For this table we took 8 crystals of space group P3m1 and ran rev-vdW-DF2 calculations in VASP 6.6.1 to get their density and volume per atom. Unlike the other columns, the mean atomic mass needed no calculation, since the formula fixed it.

```
crystal      density (g/cm³)  volume per atom (Å³)  mean atomic mass (u)
GaInB2N4                 5.3                10.204                    33
InB2AsN2                 6.1                10.907                    40
InH2N                    4.1                13.134                    33
GaInGe2S5                4.4                20.401                    54
Pt3Te2Se2S2              9.3                21.047                   118
GeSnPb2C2                7.8                22.372                   105
TaNbTe2Se2               7.7                24.577                   114
MoSnTe4                  7.1                28.390                   121
```

Looking down the density column, Pt3Te2Se2S2 came out on top with 9.3 g/cm³, while InH2N was at the other end with 4.1 g/cm³. Crystals whose density was higher usually had a mean atomic mass that was higher as well, with some exceptions. GeSnPb2C2 and MoSnTe4 were among the cases that broke the trend. With 7.8 g/cm³, GeSnPb2C2 had a density that was higher than the 7.1 g/cm³ of MoSnTe4, and still its mean atomic mass of 105 u was lower than the 121 u of MoSnTe4. The atoms of MoSnTe4 were heavier than those of GeSnPb2C2, yet MoSnTe4 came out less dense. That was because each atom occupied more volume, 28.390 Å³ compared with 22.372 Å³. Averaged over the 4 crystals that contain indium, the density came to 5.0 g/cm³, and over the rest to 8.0 g/cm³.